For 11 point defects in crystals that contain silicon I calculated the maximum shift of a host atom, defect formation energy and outward shift of the neighbours with PBE, using VASP 6.6.1. The results are in the table below.

```
crystal	crystal structure	defect	max. shift of a host atom (Å)	defect formation energy (eV)	mean outward shift of neighbours (Å)
HfPtSi	half-Heusler	Si vacancy, cell of 23 atoms	0.07	3.45	0.07
RuSi	CsCl type	Si-on-Ru antisite, cell of 32 atoms	0.04	2.89	0.04
W2SiGeO8	Pmmm	W vacancy (site 2 of 2), cell of 35 atoms	0.23	-0.44	0.08
SiC	P3m1	Si vacancy (site 4 of 5), cell of 39 atoms	0.31	6.84	0.26
SiO2	C2/c	O vacancy (site 3 of 5), cell of 23 atoms	0.19	6.05	-0.19
Si11Ge2Sn3	R3m	Sn-on-Ge antisite (next to 1 Si and 3 Sn), cell of 48 atoms	0.16	0.60	0.15
SiSnC2	P3m1	C vacancy (next to 3 Si and 1 Sn), cell of 31 atoms	0.48	2.05	0.28
V6Ni16Si7	Fm-3m	Ni-on-Si antisite (site 2 of 2), cell of 29 atoms	0.05	2.62	0.02
PdPtSi	half-Heusler	Si-on-Pt antisite, cell of 24 atoms	0.04	2.18	0.04
Si14GeSn	Amm2	Si vacancy (site 7 of 7), cell of 31 atoms	0.83	2.97	0.31
TiTaSi2C4	P3m1	Ta vacancy, cell of 31 atoms	0.16	3.95	0.09
```

Defect formation energy ranges from -0.44 eV for the W vacancy in W2SiGeO8 up to 6.84 eV for the Si vacancy in SiC. Knowing the defect formation energy of a crystal here tells you little about its maximum shift of a host atom.